Results for crystals that contain indium: band gap, volume per atom and effective hole mass

The band gap, volume per atom and effective hole mass of 16 crystals that contain indium follow, all computed in GPAW with r2SCAN+D3(BJ).

| crystal | structure | band gap (eV) | volume per atom (Å³) | hole mass (mₑ) |
|---|---|---|---|---|
| In3AsP2 | Imm2 | 0.75 | 26.20 | 0.1 |
| GaIn3TeSe3 | Pm | 0.67 | 29.53 | 0.2 |
| Ga3InTe4 | P3m1 | 0.69 | 31.52 | 0.2 |
| In8Te3Se3S2 | Pm | 0.70 | 30.85 | 0.2 |
| GaIn5Se6 | Cm | 0.86 | 28.52 | 0.2 |
| AlIn3P4 | Cm | 1.64 | 23.98 | 0.2 |
| In4Se3S | P-6m2 | 0.94 | 28.61 | 0.3 |
| In4TeSe2S | P3m1 | 0.65 | 29.94 | 0.3 |
| In2SeS | P-6m2 | 0.98 | 27.81 | 0.3 |
| Ga7InSe8 | P3m1 | 1.28 | 25.14 | 0.3 |
| Ga3InSe3S | P3m1 | 1.12 | 24.90 | 0.3 |
| InS | P6_3/mmc | 1.26 | 26.26 | 0.3 |
| Al4Ga2In2Te3Se5 | Pm | 1.25 | 28.27 | 0.4 |
| Ga2In2Se3S | P3m1 | 1.08 | 26.10 | 0.4 |
| GaInS2 | P6_3mc | 1.49 | 23.84 | 0.4 |
| GaInS2 | P-3m1 | 1.51 | 23.86 | 0.4 |

At the top in band gap stands AlIn3P4 with 1.64 eV, at the bottom In4TeSe2S with 0.65 eV. Across the table, volumes per atom and band gaps mostly move in opposite directions.

Exceptions exist, among them Al4Ga2In2Te3Se5 and In3AsP2. The volume per atom of Al4Ga2In2Te3Se5 is larger (28.27 Å³ versus 26.20 Å³), while its band gap is larger (1.25 eV versus 0.75 eV). The 5 crystals that contain tellurium have a mean band gap of 0.79 eV, the rest 1.17 eV.